The following table gives calculated values for the formation energy and volume per atom of 13 crystals that contain scandium. The calculations were carried out in SevenNet with SevenNet-l3i5. Unlike the other columns, the mean atomic mass does not come from the calculations but from the formula of each crystal.

```
crystal     structure  mean atomic mass (u)  formation energy (eV/atom)  volume per atom (Å³)
ScAlGaN3         Imm2                  30.6                      −1.026                  10.0
Sc2AlBN4           Pm                  23.0                      −1.247                  10.1
LaScAl2O6       I-42m                  33.4                      −3.181                  10.4
Sc5Ga2N7         C2/m                  33.0                      −1.397                  11.1
Sc4AlInN6        C2/m                  33.8                      −1.403                  11.3
LaSc3B4O12        R32                  25.5                      −3.058                  11.4
ScNbO4           P2/c                  33.6                      −3.006                  12.1
Sc2ZnO4           R3m                  31.3                      −2.851                  12.6
La2ScTiO6         R-3                  46.7                      −3.351                  13.0
ScRuBi2O6      P4/mmm                  66.0                      −1.407                  13.0
YScInN3          Imm2                  48.5                      −1.103                  13.2
ScAu2          I4/mmm                 146.3                      −0.823                  18.8
ScTaPb2S6       Fm-3m                  83.3                      −0.828                  23.7
```

- Among these crystals, the volume per atom is largest for ScTaPb2S6 and smallest for ScAlGaN3, with values of 23.7 Å³ and 10.0 Å³ respectively.
- Broadly speaking, the volume per atom increases with the mean atomic mass in this set, so that a higher mean atomic mass generally means a larger volume per atom.
- The tendency does not hold for every pair. Compare LaScAl2O6 and LaSc3B4O12: LaScAl2O6 has the higher mean atomic mass (33.4 u against 25.5 u), while its volume per atom is smaller (10.4 Å³ against 11.4 Å³).
- If we separate the 4 crystals that contain aluminium from the rest, we find an average volume per atom of 10.4 Å³ for this group and 14.3 Å³ for the remaining crystals.

It should be kept in mind that such calculations cannot show whether every one of these crystals can be made, and some of them exist only on paper.